# Computed change in volume per atom and substitution energy across silicon-doped crystals

For 15 silicon-doped crystals, change in volume per atom and substitution energy were calculated with MACE at the MACE-MPA-0 level, and the results are collected below.

| crystal | crystal structure | defect | change in volume (%) | substitution energy (eV) |
|---|---|---|---|---|
| Al | fcc | Si-doped, cell of 27 atoms | -0.75 | 0.43 |
| KNaMg2As2 | Pmm2 | Si-doped, −1.5% biaxial strain in the (100) plane, cell of 24 atoms | 0.43 | 1.94 |
| Ga2InSbAs2 | Imm2 | Si-doped, −1% biaxial strain in the (001) plane, cell of 30 atoms | -0.37 | 0.98 |
| MgAlInSe4 | I-4 | Si-doped, cell of 56 atoms | -0.56 | 1.42 |
| GaB5As6 | Cm | Si-doped, cell of 36 atoms | -0.52 | 0.50 |
| ZrAs | P6_3/mmc | Si-doped, cell of 32 atoms | -0.05 | 0.69 |
| ZrGeO4 | I4_1/a | Si-doped, cell of 24 atoms | -1.34 | -3.00 |
| YSc3AlN5 | Cm | Si-doped, cell of 30 atoms | 9.48 | 5.34 |
| AlIn3Sb2P2 | Cm | Si-doped, cell of 32 atoms | -0.22 | 1.34 |
| GaInN2 | R-3m | Si-doped, cell of 28 atoms | 0.87 | -1.36 |
| Be2AlGaIr4 | R-3m | Si-doped, cell of 32 atoms | -0.51 | 0.03 |
| CaO | rock salt | Si-doped, cell of 32 atoms | 5.94 | 9.91 |
| Al2Cu | CdI2 type | Si-doped, cell of 27 atoms | -0.69 | 0.38 |
| InCuO2 | R-3m | Si-doped, cell of 28 atoms | -5.63 | -2.03 |
| YAs | rock salt | Si-doped, cell of 32 atoms | 0.08 | 2.14 |

As a rule, a higher substitution energy goes along with a larger change in volume per atom in this table. For Si-doped MgAlInSe4 and Si-doped GaInN2, things go the other way: Si-doped MgAlInSe4 leads in substitution energy with 1.42 eV against -1.36 eV, but its change in volume per atom is smaller, at -0.56 % compared with 0.87 %. For substitution energy, the range runs from -3.00 eV for Si-doped ZrGeO4 up to 9.91 eV for Si-doped CaO. In these results, defects are neutral and energies refer to atoms exchanged with the pure elements.